Point defects in crystals that contain hafnium and their calculated outward shift of the neighbours, defect formation energy and maximum shift of a host atom

The following table gives calculated values of outward shift of the neighbours, defect formation energy and maximum shift of a host atom for 9 point defects in crystals that contain hafnium. The calculations were carried out in UPET at the PET-OMat-S level.

| crystal | crystal structure | defect | mean outward shift of neighbours (Å) | defect formation energy (eV) | max. shift of a host atom (Å) |
|---|---|---|---|---|---|
| Zr3HfO8 | P-4m2 | Hf-on-Zr antisite (site 1 of 2), cell of 48 atoms | -0.015 | -0.3 | 0.0 |
| Hf3TiSe8 | – | Ti-on-Hf antisite, sheet, cell of 36 atoms | -0.081 | 0.8 | 0.1 |
| HfTaNbC3 | Imm2 | Nb-on-Hf antisite, cell of 30 atoms | -0.009 | 1.1 | 0.0 |
| HfSi2 | Cmcm | Hf-on-Si antisite (next to 6 Hf and 2 Si), cell of 30 atoms | 0.039 | 2.7 | 0.2 |
| Hf4Co7Ge6 | Im-3m | Hf vacancy, cell of 33 atoms | -0.057 | 2.9 | 0.2 |
| HfNbCN | R3m | Hf vacancy, cell of 27 atoms | 0.072 | 4.1 | 0.2 |
| HfTa2C3 | P-3m1 | Ta vacancy (site 1 of 3), cell of 47 atoms | 0.048 | 4.9 | 0.1 |
| HfSiC2 | R3m | Si vacancy, cell of 27 atoms | 0.457 | 5.8 | 0.5 |
| Zr2HfGeS8 | P-42m | Zr vacancy, cell of 23 atoms | 0.087 | 7.2 | 0.2 |

- Of all the crystals listed, the Si vacancy in HfSiC2 shows the largest outward shift of the neighbours (0.457 Å) and the Ti-on-Hf antisite in Hf3TiSe8 the smallest (-0.081 Å).
- Crystals with a larger outward shift of the neighbours tend to have a higher defect formation energy as well, although the trend is not strict.
- Not all crystals follow the trend, as the Nb-on-Hf antisite in HfTaNbC3 and the Hf vacancy in Hf4Co7Ge6 show. The outward shift of the neighbours is larger for the Nb-on-Hf antisite in HfTaNbC3 (-0.009 Å versus -0.057 Å), but the defect formation energy of the Nb-on-Hf antisite in HfTaNbC3, 1.1 eV, is lower than that of the Hf vacancy in Hf4Co7Ge6, 2.9 eV.
- The mean outward shift of the neighbours amounts to 0.142 Å among the 4 crystals that contain carbon and to -0.005 Å among the remaining ones.

The defect energies are for neutral defects, with atoms exchanged against the pure elements.